**Crystals that contain aluminium and their calculated volume per atom, elastic constant C33, elastic constant C13 and elastic constant C11**

The volume per atom, elastic constant C33, elastic constant C13 and elastic constant C11 given below for 10 crystals that contain aluminium come from calculations with PET-OMat-S in UPET.

| crystal | structure | volume per atom (Å³) | C33 (GPa) | C13 (GPa) | C11 (GPa) |
|---|---|---|---|---|---|
| Y2AlN3 | P-3m1 | 12.61 | 356.3 | 84 | 288 |
| Al4Pt2Ru2Mo | P3m1 | 17.40 | 190.4 | 129 | 153 |
| Mg3AlSi8 | R-3m | 19.13 | 106.2 | 29 | 128 |
| AlGa4As2P3 | R3m | 21.96 | 145.4 | 32 | 136 |
| Al5P2N3 | R-3m | 11.17 | 358.4 | 90 | 239 |
| Al2AgSn2Sb | P-6m2 | 23.18 | 48.2 | 50 | 72 |
| Zr3HfAl4N8 | P-3m1 | 10.61 | 669.1 | 64 | 465 |
| AlAgS2 | P3m1 | 18.71 | 168.0 | 47 | 91 |
| Al2B2AsN3 | P3m1 | 10.45 | 450.5 | 81 | 194 |
| AlIn5N6 | P31m | 15.02 | 235.2 | 76 | 222 |

The volume per atom and the elastic constant C33 broadly move in opposite directions: a larger volume per atom usually comes with a lower elastic constant C33. AlGa4As2P3 and Mg3AlSi8 run against this tendency. Although the volume per atom of AlGa4As2P3 is larger, 21.96 Å³ as against 19.13 Å³, its elastic constant C33 (145.4 GPa) is higher than that of Mg3AlSi8 (106.2 GPa). For the 5 crystals that contain nitrogen, the mean volume per atom comes to 11.97 Å³, and for the rest it comes to 20.08 Å³. Across the table, the volume per atom ranges from 10.45 Å³ for Al2B2AsN3 to 23.18 Å³ for Al2AgSn2Sb.